**Calculated work function and density of states near the Fermi level for films with (010) faces**

Each row is one of 7 films with (010) faces, and the columns give the work function and density of states near the Fermi level. The numbers are calculated, using PBE as implemented in Quantum ESPRESSO 7.5.

```
crystal         crystal structure                     film  work function (eV)  DOS within 0.2 eV of the Fermi level (states/eV per atom)
Ti5Nb(010)                     Cm                    7.1 Å                3.32                                                      1.416
TiSi(010)                    Pnma                   11.0 Å                3.93                                                      0.579
ScMnAu4(010)                 C2/m                    5.4 Å                4.16                                                      0.642
NbWMo(010)                   Fmm2                    4.6 Å                4.47                                                      1.086
Ta2Nb2CN3(010)                  –   12 Å, C at the surface                4.49                                                      0.342
TiSi2(010)                      –  10 Å, Si at the surface                4.61                                                      0.543
IrWO4(010)                   Cmmm                   13.5 Å                4.88                                                      0.360
```

Of all the crystals here, IrWO4(010) has the largest work function, at 4.88 eV, and Ti5Nb(010) has the smallest, at 3.32 eV. In general, a larger work function comes with a lower density of states near the Fermi level in this table, with some exceptions. NbWMo(010) and TiSi(010) go against the trend. NbWMo(010) has the larger work function of the two (4.47 eV versus 3.93 eV), but its density of states near the Fermi level of 1.086 states/eV per atom is higher than the 0.579 states/eV per atom we get for TiSi(010). NbWMo(010) (4.47 eV) and Ta2Nb2CN3(010) (4.49 eV) are close in work function. In density of states near the Fermi level they are clearly apart, at 1.086 states/eV per atom and 0.342 states/eV per atom. A quick split helps here: the 3 crystals that contain titanium come to 3.95 eV in mean work function, the others to 4.50 eV.